Computed density of states near the Fermi level, distance to the site's neighbours and substitution energy for lanthanum-doped crystals

For 11 lanthanum-doped crystals, the density of states near the Fermi level, distance to the site's neighbours and substitution energy were calculated with PBEsol using the unnamed plane-wave code, and the results are given in the table.

```json
[
  {"crystal": "ThTc2Si2", "crystal structure": "I4/mmm", "defect": "La-doped, +1.6% biaxial strain in the (001) plane, cell of 25 atoms", "DOS within 0.4 eV of the Fermi level (states/eV per atom)": 0.865, "mean distance to neighbours (Å)": 3.29, "substitution energy (eV)": 0.47},
  {"crystal": "Pa3Sb4", "crystal structure": "I-43d", "defect": "La-doped, cell of 28 atoms", "DOS within 0.4 eV of the Fermi level (states/eV per atom)": 2.085, "mean distance to neighbours (Å)": 3.20, "substitution energy (eV)": -1.35},
  {"crystal": "YSi2", "crystal structure": "I4_1/amd", "defect": "La-doped, cell of 30 atoms", "DOS within 0.4 eV of the Fermi level (states/eV per atom)": 0.446, "mean distance to neighbours (Å)": 3.11, "substitution energy (eV)": -0.22},
  {"crystal": "Ac2ZnPb", "crystal structure": "Heusler", "defect": "La-doped, cell of 32 atoms", "DOS within 0.4 eV of the Fermi level (states/eV per atom)": 0.899, "mean distance to neighbours (Å)": 3.40, "substitution energy (eV)": -0.12},
  {"crystal": "WN", "crystal structure": "WC type", "defect": "La-doped, cell of 36 atoms", "DOS within 0.4 eV of the Fermi level (states/eV per atom)": 0.405, "mean distance to neighbours (Å)": 2.40, "substitution energy (eV)": -0.01},
  {"crystal": "TaIrO4", "crystal structure": "Pmn2_1", "defect": "La-doped, cell of 24 atoms", "DOS within 0.4 eV of the Fermi level (states/eV per atom)": 0.270, "mean distance to neighbours (Å)": 2.35, "substitution energy (eV)": -1.78},
  {"crystal": "TaWS4", "crystal structure": "–", "defect": "La-doped, sheet, cell of 36 atoms", "DOS within 0.4 eV of the Fermi level (states/eV per atom)": 0.369, "mean distance to neighbours (Å)": 2.76, "substitution energy (eV)": 1.60},
  {"crystal": "KHg2", "crystal structure": "Imma", "defect": "La-doped, cell of 24 atoms", "DOS within 0.4 eV of the Fermi level (states/eV per atom)": 0.562, "mean distance to neighbours (Å)": 3.70, "substitution energy (eV)": -0.24},
  {"crystal": "Ba2Nb5O9", "crystal structure": "P4/mmm", "defect": "La-doped, cell of 32 atoms", "DOS within 0.4 eV of the Fermi level (states/eV per atom)": 0.265, "mean distance to neighbours (Å)": 2.85, "substitution energy (eV)": 0.47},
  {"crystal": "YNi", "crystal structure": "Pnma", "defect": "La-doped, cell of 32 atoms", "DOS within 0.4 eV of the Fermi level (states/eV per atom)": 0.742, "mean distance to neighbours (Å)": 2.90, "substitution energy (eV)": 0.35},
  {"crystal": "YC2", "crystal structure": "I4/mmm", "defect": "La-doped, cell of 24 atoms", "DOS within 0.4 eV of the Fermi level (states/eV per atom)": 0.265, "mean distance to neighbours (Å)": 2.69, "substitution energy (eV)": 0.53}
]
```

A broad positive relation between distance to the site's neighbours and density of states near the Fermi level is seen: the crystals with a larger distance to the site's neighbours mostly show a higher density of states near the Fermi level. An exception to this tendency is provided by La-doped KHg2 and La-doped Pa3Sb4: La-doped KHg2 has the larger distance to the site's neighbours of the two (3.70 Å against 3.20 Å), yet its density of states near the Fermi level (0.562 states/eV per atom) is lower than that of La-doped Pa3Sb4 (2.085 states/eV per atom). Values of the distance to the site's neighbours range from 2.35 Å for La-doped TaIrO4 to 3.70 Å for La-doped KHg2. The defects are treated as neutral, and their energies refer to atoms exchanged with the pure elements.